# Formation energy and maximum atomic spin moment of crystals that contain chromium

Calculations with PBE+U in VASP 6.6.1 supply the formation energy and maximum atomic spin moment of 16 crystals that contain chromium, which the following table sets side by side.

```
crystal               formation energy (eV/atom)  max. spin moment of an atom (μB)
Cs2CrCuO4 (Cmc2_1)                         −1.69                               1.3
Na4TiCrO6 (C2/c)                           −2.37                               2.1
CrSeO5 (P4/n)                              −1.36                               2.5
Ca3YCr4O12 (Pm)                            −2.77                               2.6
Ba5Cr3Co2O14 (P1)                          −2.44                               2.6
CrPb2O4 (I4_1/acd)                         −1.67                               2.7
MgCr4NiO8 (Cm)                             −2.34                               2.9
La2YCr3O9 (P6_3cm)                         −2.98                               2.9
SrCrCuF6 (P-31c)                           −3.02                               3.0
Mg4CrInO7 (P6_3/mmc)                       −2.63                               3.0
Zn3CrTlO6 (R3m)                            −1.66                               3.0
CrCuSiO4 (Pnma)                            −2.20                               3.1
CrIr3O6 (Cmmm)                             −1.23                               3.8
Ca3Mn2CrO8 (P2_1)                          −2.62                               3.9
Mn2CrPO7 (Cm)                              −2.29                               4.4
Mn2CrO4 (Cc)                               −2.19                               4.6
```

We find no obvious pattern linking the formation energy to the maximum atomic spin moment across the table.